The maximum atomic spin moment and density of states near the Fermi level of 13 films that contain nickel were calculated with PBE in FLEUR MaX-R8.1, and the results are collected in the following table. The calculations were done on structures relaxed beforehand with a separate method, PBEsol.

```
crystal         crystal structure                     film  max. spin moment of an atom (μB)  DOS within 0.2 eV of the Fermi level (states/eV per atom)
Ni6CuPt(111)                    –   8 Å, Pt at the surface                               0.6                                                      1.506
NiPdPt(0001)                    –  13 Å, Pd at the surface                               1.0                                                      1.488
Fe2Ni3(111)                     –  10 Å, Fe at the surface                               2.5                                                      1.337
Ni3Cu(111)                      –   8 Å, Cu at the surface                               0.5                                                      1.300
Co3Ni2(0001)                    –  10 Å, Ni at the surface                               1.7                                                      1.180
Fe3Ni(111)             Cu3Au type                    4.0 Å                               2.7                                                      1.162
Fe2Ni(10-11)            CdI2 type                    9.9 Å                               2.8                                                      1.151
Mn2Ni3Pd3(111)                  –   8 Å, Pd at the surface                               3.4                                                      1.070
MnCoNiPd(110)                   –   8 Å, Co at the surface                               3.4                                                      1.031
FeNi(110)                  P4/mmm                    5.2 Å                               2.9                                                      0.966
MnNi(110)               CsCl type                    6.1 Å                               3.6                                                      0.780
MnNi2Sb(110)              Heusler                    6.3 Å                               3.7                                                      0.706
Mg3Ni2O5(110)                   –   7 Å, Ni at the surface                               1.5                                                      0.355
```

- As a rule, though not without exceptions, a higher density of states near the Fermi level goes together with a smaller maximum atomic spin moment in this table.
- One exception is Mn2Ni3Pd3(111) compared with Mg3Ni2O5(110). Its density of states near the Fermi level of 1.070 states/eV per atom exceeds the 0.355 states/eV per atom of Mg3Ni2O5(110), while its maximum atomic spin moment of 3.4 μB is larger than the 1.5 μB of Mg3Ni2O5(110).
- Averaging the maximum atomic spin moment over the 4 crystals that contain manganese gives 3.5 μB, compared with 1.8 μB for the rest.